Crystals that contain aluminium, Young's modulus, Poisson's ratio and effective electron mass

Calculated values, PW91 in SIESTA 5.4.2: Young's modulus, Poisson's ratio and effective electron mass for 6 crystals that contain aluminium, one row per crystal.

```
crystal     structure  Young's modulus (GPa)  Poisson's ratio  electron mass (mₑ)
ScAlO3            R3c                  256.1            0.262                3.36
AlInO3           R-3c                  242.7            0.278                0.27
AlInO3            R3m                  221.8            0.291                0.25
Al3P2N          I-4m2                  140.9            0.265                0.22
LiZnAlF6         P312                  106.5            0.292                0.57
AlGaAg2Te4        I-4                   43.9            0.340                0.07
```

Crystals with a higher Young's modulus mostly have a larger effective electron mass as well, though not in every case. AlInO3 (R3m) and LiZnAlF6 do not fit the trend: Young's modulus 221.8 GPa against 106.5 GPa, yet effective electron mass 0.25 mₑ against 0.57 mₑ, so the effective electron mass of AlInO3 (R3m) is smaller. The effective electron mass runs from 0.07 mₑ for AlGaAg2Te4 up to 3.36 mₑ for ScAlO3.